Here you find calculated volume per atom and formation energy for 13 crystals that contain boron. The method is PET-OMAD-S, and the program is UPET.

| crystal | structure | volume per atom (Å³) | formation energy (eV/atom) |
|---|---|---|---|
| GaInB2As4 | P4/mmm | 17.0 | 0.73 |
| GaB3Sb2N2 | P3m1 | 13.2 | 0.38 |
| AuB3P3 | Pm | 16.2 | 0.19 |
| In5BN6 | Cm | 13.8 | 0.01 |
| LiB | P6_3/mmc | 10.6 | −0.13 |
| AlIn4BN6 | P3m1 | 13.1 | −0.14 |
| GaB3P2N2 | Cm | 11.0 | −0.24 |
| AlIn2BN4 | Pm | 11.7 | −0.29 |
| TiBeB | P-6m2 | 9.6 | −0.59 |
| ScTaB4 | Pmmm | 9.2 | −0.92 |
| ScBN2 | R3 | 11.6 | −1.18 |
| ScBN2 | C2/m | 9.0 | −1.25 |
| Sc3Al2BN6 | P3m1 | 11.6 | −1.29 |

- Compare the volume per atom and formation energy columns. Mostly, where the volume per atom is larger, the formation energy is higher too.
- The trend is not strict. For Sc3Al2BN6 the volume per atom is 11.6 Å³, for TiBeB it is 9.6 Å³. So Sc3Al2BN6 has the larger volume per atom. But the formation energy of Sc3Al2BN6 (−1.29 eV/atom) is lower than that of TiBeB (−0.59 eV/atom).
- Compare AlIn2BN4 with LiB as well. The volume per atom is 11.7 Å³ for AlIn2BN4 and 10.6 Å³ for LiB. So AlIn2BN4 has the larger volume per atom. But the formation energy of AlIn2BN4 (−0.29 eV/atom) is lower than that of LiB (−0.13 eV/atom). This is a further exception.
- For AlIn2BN4 and ScBN2 (R3), the volume per atom is close: 11.7 Å³ versus 11.6 Å³. The formation energy is not close: −0.29 eV/atom versus −1.18 eV/atom.
- Sc3Al2BN6 has the lowest formation energy of all entries. GaInB2As4 has the highest formation energy.